**Calculated defect formation energy and gap between filled and empty levels of point defects in crystals that contain sulfur**

The table lists 8 point defects in crystals that contain sulfur with their defect formation energy and gap between filled and empty levels. All values were calculated with PBEsol in Quantum ESPRESSO.

| crystal | crystal structure | defect | defect formation energy (eV) | gap between filled and empty levels (eV) |
|---|---|---|---|---|
| Cd6TeS5 | P3m1 | Li interstitial, cell of 37 atoms | -0.325 | 0.000 |
| Ge3TeSeS | Cm | Se-on-Te antisite, cell of 24 atoms | -0.301 | 0.264 |
| Pb2SeS | P3m1 | S-on-Se antisite, cell of 36 atoms | -0.122 | 1.089 |
| SnSeS | – | Se-on-S antisite (site 2 of 3), sheet, cell of 27 atoms | 0.148 | 0.830 |
| Zn7HgTe2S6 | P3m1 | S vacancy (site 3 of 6), cell of 47 atoms | 1.247 | 0.019 |
| Ag2S | Cmcm | Ag-on-S antisite, −1% biaxial strain in the (001) plane, cell of 24 atoms | 1.267 | 0.000 |
| Cd2SeS | P3m1 | Cd vacancy (next to 3 S and 1 Se), cell of 35 atoms | 3.602 | 0.000 |
| Sr2MgB2S6 | C2/m | Sr vacancy, cell of 32 atoms | 5.386 | 1.808 |

The mean gap between filled and empty levels is 0.094 eV for the 3 crystals that contain tellurium, and 0.745 eV for the others. In this table, the gap between filled and empty levels and the defect formation energy show no clear relation.

Each defect is neutral. Its energy is given for atoms exchanged with the pure elements.